The table lists 6 crystals that contain magnesium with their transverse speed of sound and minimum direct gap, calculated with r2SCAN+rVV10 in VASP 6.6.1.

| crystal | transverse speed of sound (km/s) | minimum direct gap (eV) |
|---|---|---|
| MgCdHgSe3 (P3m1) | 1.595 | 0.633 |
| MgCdHgS3 (P3m1) | 1.824 | 1.100 |
| MgCdSeS (Pmm2) | 2.039 | 2.139 |
| Mg2SeS (P-4m2) | 2.635 | 3.436 |
| KMgF3 (cubic perovskite) | 4.127 | 8.690 |
| MgCdHgTe3 (P3m1) | 1.521 | 0.675 |

The transverse speed of sound of KMgF3, 4.127 km/s, is the highest transverse speed of sound in the table. At the other end stands MgCdHgTe3 with 1.521 km/s. The transverse speed of sound and the minimum direct gap tend to increase together. An exception is MgCdHgSe3: its transverse speed of sound is higher than that of MgCdHgTe3 (1.595 km/s against 1.521 km/s), yet its minimum direct gap is smaller (0.633 eV against 0.675 eV). Split by whether they contain mercury, the crystals give mean transverse speeds of sound of 1.647 km/s (3 crystals) and 2.934 km/s (the rest).